Point defects in crystals that contain titanium: change in volume per atom, maximum gap near the Fermi level and maximum atomic spin moment

The table below lists change in volume per atom, maximum gap near the Fermi level and maximum atomic spin moment for 12 point defects in crystals that contain titanium, calculated with PBE in VASP 6.6.1.

```
crystal	crystal structure	defect	change in volume (%)	max. gap near the Fermi level (eV)	max. spin moment of an atom (μB)
TiVO3	R-3	Mn-doped, cell of 40 atoms	0.566	0.247	4.1
BaTi2PbO6	Imm2	25% Fe	-0.177	0.525	3.1
BaTiH2Se2	Pmm2	Cl-doped, cell of 24 atoms	0.446	0.664	0.3
SrTiO3	cubic perovskite	Cr-doped, cell of 40 atoms	-0.878	0.917	1.8
ZrHfTi2O8	Pm	P-doped, cell of 24 atoms	-5.338	0.963	0.3
BaTiO3	R3m	16.7% N	1.044	0.995	0.5
Ti2GaCuO6	R3	Hg-doped, cell of 40 atoms	3.470	1.149	0.2
Ti3MnO8	P6_3mc	V-doped, cell of 24 atoms	-0.625	1.177	2.9
Zr2TiSiO8	I-4m2	V-doped, cell of 36 atoms	-2.083	1.372	1.0
Ba2HfTiO6	Amm2	8.33% N	0.810	1.786	0.5
TiSiO4	C2	4.17% N, +0.5% biaxial strain in the (110) plane	0.226	2.586	0.5
K2TiF6	P-3m1	Ba-doped, cell of 27 atoms	-0.877	4.824	0.3
```

Of all entries, Hg-doped Ti2GaCuO6 has the largest change in volume per atom, at 3.470 %. P-doped ZrHfTi2O8 has the smallest, at -5.338 %. There is no discernible trend of change in volume per atom with maximum atomic spin moment among these entries.